### The elastic constant C12, transverse speed of sound, formation energy and elastic constant C11 of crystals of space group P-3m1 that contain copper from calculation

We calculated the elastic constant C12, transverse speed of sound, formation energy and elastic constant C11 of 7 crystals of space group P-3m1 that contain copper with PET-OMat-S in UPET and list the results below.

| crystal | C12 (GPa) | transverse speed of sound (km/s) | formation energy (eV/atom) | C11 (GPa) |
|---|---|---|---|---|
| In4CoCu7 | 89.9 | 1.372 | 0.086 | 167.7 |
| CuAgSb2 | 55.9 | 1.470 | 0.056 | 84.9 |
| CuAuSb2 | 69.8 | 1.395 | -0.027 | 101.8 |
| CrCuTe2 | 52.9 | 1.477 | -0.086 | 102.7 |
| CuAu3Sn4 | 58.5 | 1.493 | -0.174 | 93.7 |
| Ni3CuAu2Sn6 | 74.1 | 1.967 | -0.202 | 128.6 |
| Al2CuRu3 | 143.4 | 3.193 | -0.275 | 356.1 |

The lowest formation energy, -0.275 eV/atom, belongs to Al2CuRu3, and the highest, 0.086 eV/atom, to In4CoCu7. The transverse speed of sound broadly decreases as the formation energy increases across the table. One departure from this trend concerns CuAgSb2 and CuAuSb2. Although the formation energy of CuAgSb2 is higher (0.056 eV/atom versus -0.027 eV/atom), its transverse speed of sound is higher (1.470 km/s versus 1.395 km/s).